We ran PBE calculations in Quantum ESPRESSO for 16 point defects in crystals that contain indium and report their maximum shift of a host atom and outward shift of the neighbours in the following table.

| crystal | crystal structure | defect | max. shift of a host atom (Å) | mean outward shift of neighbours (Å) |
|---|---|---|---|---|
| AlIn3O6 | R3 | In vacancy (site 1 of 3), cell of 39 atoms | 0.39 | 0.179 |
| InN | rock salt | In vacancy, cell of 31 atoms | 0.17 | 0.166 |
| In2AsP | P-4m2 | In-on-As antisite, cell of 32 atoms | 0.14 | 0.111 |
| ScInN2 | Amm2 | In vacancy (site 2 of 3), cell of 23 atoms | 0.18 | 0.099 |
| In2Si2O7 | C2/m | O vacancy (site 1 of 3), cell of 32 atoms | 0.60 | 0.058 |
| ScInO3 | P6_3/mmc | In-on-Sc antisite, cell of 30 atoms | 0.06 | 0.047 |
| Cs2LiInBr6 | Fm-3m | Cs vacancy, cell of 29 atoms | 0.23 | 0.043 |
| Hf2InC | P6_3/mmc | Hf-on-In antisite, cell of 32 atoms | 0.04 | 0.003 |
| GaInAsP | R3m | As-on-In antisite, cell of 28 atoms | 0.08 | −0.017 |
| In5Bi | R-3m | In vacancy (10-fold site), cell of 23 atoms | 0.21 | −0.045 |
| YScIn2N4 | R-3m | Sc-on-Y antisite, cell of 32 atoms | 0.07 | −0.068 |
| InP | zinc blende | P-on-In antisite, cell of 32 atoms | 0.13 | −0.125 |
| In3As2P | P3m1 | In vacancy (next to 1 As and 3 P), cell of 23 atoms | 0.37 | −0.184 |
| VInO4 | P2/c | V-on-In antisite, cell of 24 atoms | 0.33 | −0.187 |
| Ga2InAs3 | Imm2 | As vacancy (next to 2 Ga and 2 In), cell of 29 atoms | 0.56 | −0.243 |
| In2PN | R3m | In vacancy (next to 4 P), cell of 31 atoms | 0.48 | −0.415 |

We see no clear connection between the outward shift of the neighbours and the maximum shift of a host atom among these crystals.